## Data on films that contain sulfur: electron affinity, ionisation energy and band gap

For 6 films that contain sulfur, the electron affinity, ionisation energy and band gap were calculated with BLYP using SIESTA, and the results are given below. All calculations use crystal structures relaxed previously with PBEsol.

| crystal | crystal structure | film | electron affinity (eV) | ionisation energy (eV) | band gap (eV) |
|---|---|---|---|---|---|
| Na4Ag2S3(111) | – | 11 Å, Ag at the surface | 4.11 | 4.988 | 0.88 |
| Na2S(111) | – | 11 Å, Na at the surface | 0.83 | 3.489 | 2.66 |
| Na4Li2S3(111) | – | 11 Å, Li at the surface | 1.77 | 4.697 | 2.93 |
| MgCdSeS(11-20) | P3m1 | 6.3 Å | 3.27 | 5.888 | 2.62 |
| Y3Al3S2O7(11-20) | – | 8 Å, S at the surface | 3.93 | 7.031 | 3.10 |
| KCu3S2(100) | C2/m | 19.8 Å | 2.46 | 3.045 | 0.59 |

The ionisation energy and the electron affinity tend to rise together: a higher ionisation energy usually goes with a larger electron affinity. Na2S(111) departs from this pattern relative to KCu3S2(100). Its ionisation energy is higher, 3.489 eV against 3.045 eV, while its electron affinity is smaller, 0.83 eV against 2.46 eV. Of all entries, Na4Ag2S3(111) has the largest electron affinity (4.11 eV) and Na2S(111) the smallest (0.83 eV).